For 10 crystals that contain arsenic, the following table gives the estimated Vickers hardness and volume per atom as calculated with PET-OMat-S in UPET 0.3.1.

| crystal | structure | estimated Vickers hardness (GPa) | volume per atom (Å³) |
|---|---|---|---|
| B6As2PN3 | P31m | 17.52 | 9.5 |
| Al6AsP5 | P3m1 | 6.82 | 21.3 |
| Ga3InAsN3 | P3m1 | 7.94 | 15.4 |
| Al2Ga3As2P3 | R3m | 6.68 | 22.0 |
| Al2SbAs | C222 | 5.10 | 26.7 |
| Al3SbAsP | Cm | 5.61 | 24.7 |
| Ga7Sb2As2P3 | R3m | 5.42 | 24.2 |
| Ga2InAsP2 | Cc | 5.83 | 23.5 |
| In3AsP2 | C222_1 | 4.49 | 27.5 |
| GaB3Sb2AsP | Pm | 9.34 | 17.6 |

The estimated Vickers hardness is highest for B6As2PN3, at 17.52 GPa, and lowest for In3AsP2, at 4.49 GPa. The estimated Vickers hardness and the volume per atom largely run against each other: a higher estimated Vickers hardness usually comes with a smaller volume per atom. Compared with Ga7Sb2As2P3, Al3SbAsP has a higher estimated Vickers hardness, 5.61 GPa against 5.42 GPa, but a volume per atom that is larger, 24.7 Å³ against 24.2 Å³.

Whether every crystal in this list can be made remains open, since calculations like these do not address it. Some are known only on paper.